**Calculated surface energy and density of states near the Fermi level of films that contain platinum**

The table below lists the surface energy and density of states near the Fermi level of 7 films that contain platinum. All values were calculated with PBEsol in VASP.

```
crystal          crystal structure    film  surface energy (J/m²)  DOS within 0.2 eV of the Fermi level (states/eV per atom)
PtPb4(001)                    Ccce  10.0 Å                   0.64                                                        0.6
PtSn4(110)                    Ccce   8.4 Å                   0.71                                                        0.5
Zn2PdPt(110)                  Pmmm   4.4 Å                   1.46                                                        0.3
FeNi2Pd2Pt(100)                 C2   4.3 Å                   1.80                                                        1.2
Cu2Pt(010)                  P2_1/m   4.0 Å                   2.11                                                        0.7
PtRu3(100)                    Imm2   4.1 Å                   3.12                                                        1.6
PtRu5(010)                    Pmmn  19.3 Å                   3.33                                                        1.1
```

A tendency was apparent for the surface energy to be higher in crystals whose density of states near the Fermi level was higher. This did not hold for PtPb4(001) and Zn2PdPt(110). The density of states near the Fermi level of PtPb4(001), 0.6 states/eV per atom, exceeded that of Zn2PdPt(110), 0.3 states/eV per atom, but the surface energy of PtPb4(001) was lower, at 0.64 J/m² against 1.46 J/m².